**Point defects in crystals that contain aluminium: calculated defect formation energy, maximum shift of a host atom and outward shift of the neighbours**

The following table gathers calculated values of the defect formation energy, maximum shift of a host atom and outward shift of the neighbours for 16 point defects in crystals that contain aluminium. All of them come from MACE-MPA-0 calculations carried out in MACE 0.3.16.

```
crystal     crystal structure                                                       defect  defect formation energy (eV)  max. shift of a host atom (Å)  mean outward shift of neighbours (Å)
Ba2TaAlO6              P4/mmm                                 Ta vacancy, cell of 39 atoms                         13.74                          0.536                                  0.25
Al2O3                     R-3                   Al vacancy (site 2 of 3), cell of 39 atoms                          4.17                          0.400                                  0.10
AlGa3B2P6                  Pm             P-on-Ga antisite (site 3 of 3), cell of 24 atoms                          1.10                          0.141                                 -0.05
Al3Cu2                  P-3m1                                 Cu vacancy, cell of 29 atoms                          0.68                          0.159                                 -0.06
Al3Rh2Ir                 Cmmm  Rh-on-Al antisite (next to 2 Ir and 6 Rh), cell of 24 atoms                          2.88                          0.087                                  0.07
Al2In4Sb5P               P3m1            Al-on-In antisite (site 1 of 4), cell of 36 atoms                         -0.28                          0.148                                 -0.14
Al3InN4                  P3m1                    N vacancy (site 2 of 4), cell of 31 atoms                          3.83                          0.299                                 -0.01
ScAlN2                   R-3m                           N-on-Al antisite, cell of 28 atoms                          8.39                          0.228                                  0.15
Mo2AlN               P6_3/mmc                                  N vacancy, cell of 31 atoms                          0.07                          0.146                                 -0.14
Al2SbAs                  P3m1                                 Sb vacancy, cell of 35 atoms                          2.48                          0.638                                 -0.34
AlInCdO4                  R3m                                 Cd vacancy, cell of 27 atoms                          3.95                          0.088                                  0.06
TiAl6W                 P4/mmm                                  W vacancy, cell of 31 atoms                          0.98                          0.082                                 -0.02
AlGaSbAs                 Pmm2                          As-on-Ga antisite, cell of 32 atoms                          1.29                          0.113                                  0.08
Ti2AlCu                P4/mmm                          Ti-on-Al antisite, cell of 32 atoms                          1.27                          0.046                                  0.02
AlIn3O6                    R3                          In-on-Al antisite, cell of 40 atoms                          3.77                          0.215                                  0.18
ScAl2InO6                  R3                   Al vacancy (site 2 of 2), cell of 39 atoms                         11.10                          0.196                                  0.17
```

There is a general tendency for the defect formation energy to be higher where the outward shift of the neighbours is larger. Compare the W vacancy in TiAl6W with the Sb vacancy in Al2SbAs. Although the W vacancy in TiAl6W has the larger outward shift of the neighbours (-0.02 Å versus -0.34 Å), its defect formation energy of 0.98 eV is lower than that of the Sb vacancy in Al2SbAs, which is 2.48 eV.

Likewise, the As-on-Ga antisite in AlGaSbAs and the N vacancy in Al3InN4 do not follow the general pattern: the outward shift of the neighbours is larger for the As-on-Ga antisite in AlGaSbAs (0.08 Å) than for the N vacancy in Al3InN4 (-0.01 Å), while the defect formation energy is lower for the As-on-Ga antisite in AlGaSbAs (1.29 eV) than for the N vacancy in Al3InN4 (3.83 eV). The outward shift of the neighbours spans a range from -0.34 Å for the Sb vacancy in Al2SbAs to 0.25 Å for the Ta vacancy in Ba2TaAlO6. The 5 crystals that contain oxygen have a mean outward shift of the neighbours of 0.15 Å, the others one of -0.04 Å. Defect energies are for neutral defects, with atoms exchanged with the pure elements.